Electron affinity and band gap of films with (001) faces

For 18 films with (001) faces, we calculated the electron affinity and band gap with HSE06 as implemented in VASP 6.6.1. The geometries come from an earlier relaxation with PBE.

```
crystal         crystal structure                    film  electron affinity (eV)  band gap (eV)
Si2Sn3O10(001)                  –  8 Å, Si at the surface                   7.092           1.90
Ge2Sn3O10(001)                  –  8 Å, Ge at the surface                   6.687           1.97
GeSnO4(001)                  P2/c                  10.1 Å                   6.382           2.23
Ge5Se2O8(001)                   –  9 Å, Se at the surface                   4.740           2.33
AgCl(001)               rock salt                  11.2 Å                   3.985           2.63
Mg2ZnO3(001)                 Immm                  13.6 Å                   2.616           2.85
Si2GeO6(001)                    –  8 Å, Ge at the surface                   4.724           2.86
NaBiO2(001)                  C2/c                   9.6 Å                   2.366           2.92
Si(001)                   diamond         4.1 Å, H-capped                   3.084           3.14
SrO(001)                rock salt                  15.6 Å                   1.132           3.41
CsGaS2(001)                  C2/c                  11.1 Å                   2.254           3.68
HfTiO4(001)                  P2/c                   7.7 Å                   3.304           3.79
TiO2(001)                    Pnma                   9.1 Å                   3.697           3.88
ZnWO4(001)                   P2/c                   7.5 Å                   4.541           4.18
CsCl(001)               rock salt                   3.5 Å                   1.111           5.45
Cs2CdF4(001)               I4/mmm                  14.9 Å                   1.067           5.87
Rb2KF3(001)                     –  8 Å, Rb at the surface                   0.837           6.07
KF(001)                         –   8 Å, K at the surface                   0.861           6.65
```

Across the table, the band gap spans from 1.90 eV for Si2Sn3O10(001) up to 6.65 eV for KF(001). Crystals with a larger electron affinity tend to have a smaller band gap. The tendency does not hold for ZnWO4(001) and NaBiO2(001). Although ZnWO4(001) has a larger electron affinity, 4.541 eV compared with 2.366 eV, its band gap of 4.18 eV is larger than the 2.92 eV of NaBiO2(001). Separating the 3 crystals that contain fluorine from the rest gives mean band gap values of 6.20 eV and 3.15 eV, respectively. The electron affinity is almost equal for SrO(001) (1.132 eV) and CsCl(001) (1.111 eV), whereas the band gap is 3.41 eV and 5.45 eV, respectively.